## Density of states near the Fermi level and Fermi velocity for a set of elemental crystals

The table below lists the density of states near the Fermi level and Fermi velocity of 13 elemental crystals, as calculated with WC in FLEUR. These calculations start from structures that had already been relaxed with r2SCAN.

```
crystal,DOS within 0.2 eV of the Fermi level (states/eV per atom),mean Fermi velocity (×10⁵ m/s)
Sn (I4/mmm),0.5,15.010
In (fcc),0.4,14.717
Si (I4_1/amd),0.4,12.602
Mo (bcc),0.6,7.735
Ir (I4/mmm),1.2,6.554
Rh (fcc),1.3,6.066
Mo (fcc),1.3,5.402
Zr (fcc),1.5,4.765
Pd (I4/mmm),1.5,4.168
La (fcc),1.9,3.947
La (hcp),2.0,3.244
Lu (hcp),1.7,3.054
Ba (fcc),1.7,2.343
```

Sn stands at the upper end of the range, with a Fermi velocity of 15.010 ×10⁵ m/s, and Ba at the lower end, with 2.343 ×10⁵ m/s. The Fermi velocity and the density of states near the Fermi level move in opposite directions in most cases, though not in every pair of crystals. One departure concerns La (hcp) and Ba. With a Fermi velocity of 3.244 ×10⁵ m/s, La (hcp) exceeds Ba (2.343 ×10⁵ m/s), while its density of states near the Fermi level, at 2.0 states/eV per atom, is higher than that of Ba, at 1.7 states/eV per atom.